## Volume per atom, Debye temperature and longitudinal speed of sound across crystals of three elements

For 10 crystals of three elements, we calculated the volume per atom, Debye temperature and longitudinal speed of sound. The calculations used MACE-MPA-0 and were carried out in MACE 0.3.16.

```json
[
  {"crystal": "MoTe3O12", "structure": "P4/mmm", "volume per atom (Å³)": 13.968, "elastic Debye temperature (K)": 608.2, "longitudinal speed of sound (km/s)": 7.54},
  {"crystal": "NbNi4P2", "structure": "P4_2/mnm", "volume per atom (Å³)": 11.884, "elastic Debye temperature (K)": 461.1, "longitudinal speed of sound (km/s)": 6.24},
  {"crystal": "AlCuRh2", "structure": "Pmm2", "volume per atom (Å³)": 13.588, "elastic Debye temperature (K)": 395.3, "longitudinal speed of sound (km/s)": 5.55},
  {"crystal": "CdCoO2", "structure": "Pmmm", "volume per atom (Å³)": 12.182, "elastic Debye temperature (K)": 399.9, "longitudinal speed of sound (km/s)": 5.42},
  {"crystal": "MgCd4O5", "structure": "R-3m", "volume per atom (Å³)": 12.797, "elastic Debye temperature (K)": 371.4, "longitudinal speed of sound (km/s)": 5.16},
  {"crystal": "ZrIn2N3", "structure": "Immm", "volume per atom (Å³)": 13.224, "elastic Debye temperature (K)": 336.6, "longitudinal speed of sound (km/s)": 5.09},
  {"crystal": "LaNdS2", "structure": "P4/mmm", "volume per atom (Å³)": 24.603, "elastic Debye temperature (K)": 295.9, "longitudinal speed of sound (km/s)": 4.78},
  {"crystal": "La3ZnO4", "structure": "P-43m", "volume per atom (Å³)": 22.847, "elastic Debye temperature (K)": 167.9, "longitudinal speed of sound (km/s)": 4.31},
  {"crystal": "LiAg7O4", "structure": "R-3m", "volume per atom (Å³)": 18.029, "elastic Debye temperature (K)": 110.8, "longitudinal speed of sound (km/s)": 3.20},
  {"crystal": "SrMnSn2", "structure": "I4/mmm", "volume per atom (Å³)": 28.620, "elastic Debye temperature (K)": 180.2, "longitudinal speed of sound (km/s)": 3.13}
]
```

At the top of the volume per atom scale sits SrMnSn2, with 28.620 Å³. At the bottom sits NbNi4P2, with 11.884 Å³. There is a clear tendency here. The volume per atom is usually smaller when the longitudinal speed of sound is higher. MoTe3O12 and CdCoO2 go against this tendency. MoTe3O12 has the higher longitudinal speed of sound, 7.54 km/s against 5.42 km/s. Yet its volume per atom is larger, 13.968 Å³ against 12.182 Å³.